I calculated the band gap, mean nearest-neighbour distance and density of 12 crystals of space group R-3m that contain nitrogen with optB88-vdW, using CP2K, and collected the results in the following table. Unlike the other columns, the mean atomic mass did not come from the calculations, since it follows from the formula alone.

| crystal | band gap (eV) | mean atomic mass (u) | mean nearest-neighbour distance (Å) | density (g/cm³) |
|---|---|---|---|---|
| HfTi3N4 | 0.000 | 47.26 | 2.16 | 7.74 |
| ZrTi3N4 | 0.000 | 36.36 | 2.16 | 5.88 |
| ZrTiN2 | 0.000 | 41.78 | 2.19 | 6.39 |
| ZrWN2 | 0.000 | 75.77 | 2.21 | 11.39 |
| ZrMoN2 | 0.000 | 53.80 | 2.23 | 8.02 |
| Sc3AlN4 | 0.299 | 27.23 | 2.19 | 4.23 |
| ZrRuN2 | 0.403 | 55.08 | 2.21 | 8.51 |
| ScInN2 | 1.040 | 46.95 | 2.29 | 6.33 |
| Li4NCl | 1.899 | 12.87 | 2.08 | 1.71 |
| GaAlN2 | 1.989 | 31.18 | 2.07 | 5.67 |
| CdCN2 | 2.274 | 38.11 | 1.53 | 4.66 |
| CaCN2 | 3.518 | 20.03 | 1.55 | 2.28 |

Crystals with a higher density tended to have a smaller band gap. The trend was broken by ZrRuN2 and ZrTi3N4: although the density of ZrRuN2 (8.51 g/cm³) was higher than that of ZrTi3N4 (5.88 g/cm³), its band gap (0.403 eV) was larger than that of ZrTi3N4 (0.000 eV). For the 5 crystals that contain zirconium, the mean band gap came to 0.081 eV, compared with 1.574 eV for all the others.